**Crystals that contain potassium: band gaps**

What follows is a table of band gaps for 16 crystals that contain potassium, computed with LDA in SIESTA. The crystal structures had been relaxed with PBEsol before these calculations. Unlike the other columns, the mean atomic mass follows from the formula alone.

```
crystal   structure  band gap (eV)  mean atomic mass (u)
K2SnBr6       Fm-3m          0.814                    75
KMnFeAs2       Cmme          0.000                    60
K3W4O12       Im-3m          0.000                    55
KLiTa2O6         C2          4.121                    50
KAg2BN2      I4/mmm          0.000                    49
K2NbBiO6     P4/mmm          0.000                    48
K2TaNbO6         Pm          1.807                    45
KFeCl3         Pnma          0.000                    40
K2PtH4       I4/mmm          2.446                    40
K2NbSbO6     P4/mmm          0.268                    39
KCrS2          R-3m          0.753                    39
KScZr2O6       Amm2          3.318                    36
K2MnAgF6      Fm-3m          0.000                    35
K2NbVO6       Fm-3m          0.488                    32
K2MnCoF6     P4/mmm          0.000                    31
KF        rock salt          5.947                    29
```

For these crystals, knowing the mean atomic mass tells you little about the band gap.